For 11 crystals of space group R3m, the minimum direct gaps were calculated with LDA in Quantum ESPRESSO, and the results are collected below. Unlike the other columns, the mean atomic mass is not calculated but taken from the chemical formula.

```
crystal    mean atomic mass (u)  minimum direct gap (eV)
Al5AsP4                      33                    2.215
SiSnC3                       37                    0.343
YSc2In2N5                    48                    1.017
Al3BAs4                      49                    0.416
MgSe                         52                    2.539
Ga5AsP4                      55                    1.271
Si3Ge5                       56                    0.515
MgZn3PbS5                    59                    1.146
BaCaPt3O8                    69                    0.580
In5AsP4                      77                    0.225
SnPbTeS                     121                    1.008
```

At 2.539 eV, the minimum direct gap of MgSe is the largest in the table. At the other end stands In5AsP4, whose minimum direct gap of 0.225 eV is the smallest. For these crystals, there is no evident connection between the mean atomic mass and the minimum direct gap. The series Al5AsP4 2.215 eV, Ga5AsP4 1.271 eV, In5AsP4 0.225 eV changes only one element, each time for the next one down the group, and the minimum direct gap drops with every step.

The calculations treat all candidates alike, but they do not show whether each can be made, and some of these crystals are purely hypothetical.